### Results for crystals of space group P4/mmm that contain fluorine: formation energy, birefringence and electronic permittivity

This table holds formation energy, birefringence and electronic permittivity of 10 crystals of space group P4/mmm that contain fluorine, all worked out by calculation in Quantum ESPRESSO 7.5 with PBEsol.

```
crystal  formation energy (eV/atom)  birefringence, extraordinary less ordinary index  electronic relative permittivity
K2AlF5                       −3.256                                              0.03                              1.87
RbNaF2                       −2.554                                             −0.01                              2.04
Rb2ClF                       −2.238                                             −0.01                              2.24
BaSrF4                       −3.912                                              0.00                              2.35
YHF2                         −2.839                                              0.19                              2.38
SrCdF4                       −3.044                                             −0.01                              2.56
SrZnF4                       −2.978                                              0.00                              2.59
ScTlF4                       −3.191                                             −0.03                              2.78
SrPbF4                       −3.162                                             −0.03                              2.83
BaYSe2F                      −2.550                                             −0.39                              5.86
```

Crystals with a higher electronic permittivity mostly have a lower birefringence. YHF2 and RbNaF2 are an exception. The electronic permittivity of YHF2, 2.38, exceeds that of RbNaF2, 2.04, yet the birefringence of YHF2 is higher: 0.19 against -0.01.